**Computed maximum zone-centre phonon frequency without LO shift, formation energy and volume per atom for a set of crystals that contain indium**

For each of the 10 crystals that contain indium below, the maximum zone-centre phonon frequency without LO shift, formation energy and volume per atom were calculated with PET-MAD-S 1.6, using UPET.

| crystal | structure | max. phonon at Γ, no LO shift (cm⁻¹) | formation energy (eV/atom) | volume per atom (Å³) |
|---|---|---|---|---|
| Y3ScGa4In4N12 | P3m1 | 632.0 | -0.6672 | 11.86 |
| YAlIn2N4 | P3m1 | 801.4 | -0.7820 | 14.94 |
| In7P3N4 | R3m | 563.5 | -0.0637 | 19.49 |
| In4As2PN | P-42m | 424.0 | -0.1974 | 23.97 |
| GaIn4P5 | R3m | 364.2 | -0.3818 | 24.62 |
| AlIn6 | C2/m | 200.5 | 0.0650 | 24.78 |
| In6AsP5 | P3m1 | 334.1 | -0.3738 | 26.15 |
| LiInAsCl | P-6m2 | 297.1 | -0.5292 | 27.33 |
| InAgSe2 | I-42d | 202.5 | -0.5275 | 27.99 |
| In4Br3Cl | Cmmm | 112.2 | -0.8406 | 30.49 |

Of the crystals listed, AlIn6 has the highest formation energy (0.0650 eV/atom) and In4Br3Cl the lowest (-0.8406 eV/atom). Knowing the formation energy of a crystal in this set gives little indication of its volume per atom. Among the 4 crystals that contain phosphorus, the formation energy averages -0.2542 eV/atom. Among the remaining crystals it averages -0.5469 eV/atom.